# Point defects in crystals that contain gallium: maximum atomic spin moment and distance to the site's neighbours

For 11 point defects in crystals that contain gallium, we calculated the maximum atomic spin moment and distance to the site's neighbours with PBEsol in the unnamed code, and the results are collected in the table below.

```
crystal,crystal structure,defect,max. spin moment of an atom (μB),mean distance to neighbours (Å)
Al2GaInO6,Cm,"Zn-doped, cell of 30 atoms",0.152,1.919
Ga2O3,C2/m,25% Ni,0.758,1.954
GaP,zinc blende,"Mo-doped, cell of 32 atoms",0.539,2.329
GaCuSe2,I-42d,"Nb-doped, cell of 40 atoms",1.121,2.498
GaFeCo2,Heusler,"Sn-doped, cell of 32 atoms",2.800,2.517
GaFe6Bi,P-6m2,"Mn-doped, cell of 24 atoms",2.346,2.626
Ga2S3,Cc,"Pb-doped, cell of 30 atoms",0.237,2.701
Zr3Mn2Ga6,Pmmn,8.33% Ge,2.021,2.722
AlGaFe3,R-3m,25% Cd,1.988,2.737
EuAl2GaAs,P3m1,"Si-doped, cell of 30 atoms",6.683,2.792
GdMgGa,P-62m,11.1% Si,6.987,2.979
```

GdMgGa with 11.1% Si shows the largest maximum atomic spin moment in the set, 6.987 μB, and Zn-doped Al2GaInO6 the smallest, 0.152 μB. With few exceptions, the distance to the site's neighbours is larger where the maximum atomic spin moment is larger. One departure from this trend involves Nb-doped GaCuSe2 and Pb-doped Ga2S3: although the maximum atomic spin moment of Nb-doped GaCuSe2 is larger (1.121 μB versus 0.237 μB), its distance to the site's neighbours, 2.498 Å, is smaller than that of Pb-doped Ga2S3, 2.701 Å. In Sn-doped GaFeCo2 and AlGaFe3 with 25% Cd we find one more exception: Sn-doped GaFeCo2 has the larger maximum atomic spin moment (2.800 μB vs. 1.988 μB), while its distance to the site's neighbours is smaller (2.517 Å vs. 2.737 Å).